The table lists 10 crystals that contain aluminium with their formation energy, effective hole mass and mean nearest-neighbour distance. We calculated these values with LDA, using CP2K 2026.2.

| crystal | structure | formation energy (eV/atom) | hole mass (mₑ) | mean nearest-neighbour distance (Å) |
|---|---|---|---|---|
| Al2GaIn2Sb5 | Imm2 | −0.15 | 0.074 | 2.66 |
| Al2TeSe | R3m | −0.51 | 0.317 | 2.53 |
| Al6Sb3As2P | Pm | −0.34 | 0.300 | 2.47 |
| Al8As3P5 | Pm | −0.57 | 0.360 | 2.37 |
| AlP | wurtzite | −0.63 | 0.439 | 2.35 |
| MgAl2Se2S2 | R-3m | −1.15 | 1.053 | 2.29 |
| Al6GaBP8 | P1 | −0.51 | 0.332 | 2.22 |
| LaAlGa2O6 | R3 | −2.74 | 2.027 | 1.96 |
| YAl2Ga2InN6 | C2 | −1.10 | 1.161 | 1.96 |
| AlGa2N3 | P3m1 | −1.13 | 0.474 | 1.90 |

We observe an inverse trend between the effective hole mass and the formation energy. Exceptions may occur. YAl2Ga2InN6 and MgAl2Se2S2 form an exception. YAl2Ga2InN6 leads in effective hole mass, with 1.161 mₑ against 1.053 mₑ. Its formation energy is higher nonetheless, with −1.10 eV/atom against −1.15 eV/atom. At −0.15 eV/atom, Al2GaIn2Sb5 shows the highest formation energy of the set. LaAlGa2O6 shows the lowest, with −2.74 eV/atom.